Table of effective electron mass and band gap for crystals of space group Pmmm

The following data cover 6 crystals of space group Pmmm. For each, the table gives the effective electron mass and band gap, calculated with GLLB-SC in GPAW. All structures were first relaxed with PBE. Only then were the listed properties calculated, with a different method.

```
crystal   electron mass (mₑ)  band gap (eV)
HfGe3F10                 0.6           5.10
TiGeO4                   0.5           3.19
HfSn3O8                  0.3           3.46
HfSn3F10                 0.5           4.18
CsGeI2Br                 0.2           2.70
HfPb3F10                 0.5           6.00
```

The effective electron mass and the band gap tend to go together here. Where the effective electron mass is larger, the band gap is mostly larger as well. Compare HfGe3F10 with HfPb3F10: the effective electron mass of HfGe3F10 is larger (0.6 mₑ against 0.5 mₑ), while its band gap is smaller (5.10 eV against 6.00 eV). This runs against the tendency.

The effective electron mass ranges from 0.2 mₑ for CsGeI2Br to 0.6 mₑ for HfGe3F10. Of the crystals listed, 3 contain fluorine. Their mean effective electron mass is 0.5 mₑ, while that of the others is 0.3 mₑ.